### Crystals of three elements: mean nearest-neighbour distance and transverse speed of sound

The following mean nearest-neighbour distance and transverse speed of sound of 14 crystals of three elements come from calculations I ran in UPET 0.3.1 with PET-OMAD-S.

| crystal | structure | mean nearest-neighbour distance (Å) | transverse speed of sound (km/s) |
|---|---|---|---|
| W2MoO9 | P-3m1 | 1.899 | 4.44 |
| NbV5C3 | P31m | 2.006 | 3.67 |
| HfAlC2 | P4/mmm | 2.218 | 3.59 |
| LiSiGe | R3m | 2.495 | 2.99 |
| Hf2MoN3 | P-3m1 | 2.196 | 2.68 |
| NaLiSe | P4/nmm | 2.688 | 2.60 |
| LaSc3As4 | Pm-3m | 2.823 | 2.57 |
| Nb5Pt3Si8 | Pm | 2.481 | 2.54 |
| Ca2As5P | Cm | 2.529 | 2.47 |
| CuAsS2 | P3m1 | 2.300 | 2.39 |
| KCuP | P6_3/mmc | 2.619 | 2.32 |
| Cd6Te5Se | P2/m | 2.921 | 1.76 |
| Pd4Te5Se3 | P3m1 | 2.613 | 1.71 |
| SnPb4Te5 | I4/mmm | 3.191 | 1.60 |

As a rule, a larger mean nearest-neighbour distance goes with a lower transverse speed of sound here, with some exceptions. NaLiSe and CuAsS2 go against this: NaLiSe has the larger mean nearest-neighbour distance of the two (2.688 Å against 2.300 Å), yet its transverse speed of sound is higher (2.60 km/s against 2.39 km/s). Another case I noted: the mean nearest-neighbour distance of LaSc3As4 is larger than that of Pd4Te5Se3 (2.823 Å and 2.613 Å), while its transverse speed of sound, at 2.57 km/s, is higher than the 1.71 km/s I obtained for Pd4Te5Se3. SnPb4Te5 has the largest mean nearest-neighbour distance in the table, at 3.191 Å, and W2MoO9 the smallest, at 1.899 Å.